**Computed minimum optical phonon frequency, maximum zone-centre phonon frequency without LO shift, elastic constant C44 and volume per atom of crystals that contain magnesium**

Listed below are 13 crystals that contain magnesium together with their minimum optical phonon frequency, maximum zone-centre phonon frequency without LO shift, elastic constant C44 and volume per atom. The values come from PET-OMAD-S calculations performed in UPET.

```
crystal,min. optical phonon at Γ (cm⁻¹),"max. phonon at Γ, no LO shift (cm⁻¹)",C44 (GPa),volume per atom (Å³)
MgGa2GeN4 (I-4),194.88,682.0,126.36,11.549
MgNi3C (Pm-3m),157.20,618.9,51.19,10.733
SrMg4Si3 (P4/mmm),103.63,401.9,41.50,21.647
Mg3Zn4Se5S2 (R3m),27.03,371.4,15.99,22.921
MgZn2CdS4 (I-42m),72.94,368.4,32.15,21.315
Mg2HgS3 (P3m1),34.82,359.7,14.62,23.426
MgCd4SeS4 (I-4m2),35.40,347.6,23.66,24.910
MgAg2SnS4 (I-4),38.03,341.9,22.84,23.209
Mg3Pb3SeS5 (P3m1),33.39,319.7,46.05,21.873
MgPbAs2 (P3m1),40.83,312.4,13.13,28.911
SrMgCuSb2 (P3m1),58.24,273.2,20.82,26.667
Mg3Bi2 (Pn-3m),-42.03,271.2,21.80,30.963
SrMg2InSn (I4mm),64.49,231.4,26.53,27.254
```

Taken as a whole, the entries with a larger volume per atom show a lower elastic constant C44 in most cases. A case that does not fit is the comparison of SrMg2InSn (volume per atom 27.254 Å³, elastic constant C44 26.53 GPa) with Mg3Zn4Se5S2 (volume per atom 22.921 Å³, elastic constant C44 15.99 GPa), where the larger volume per atom is accompanied by a higher elastic constant C44.

Negative entries in the phonon frequency table should be read as imaginary frequencies, and they indicate that the structure is not stable in this form.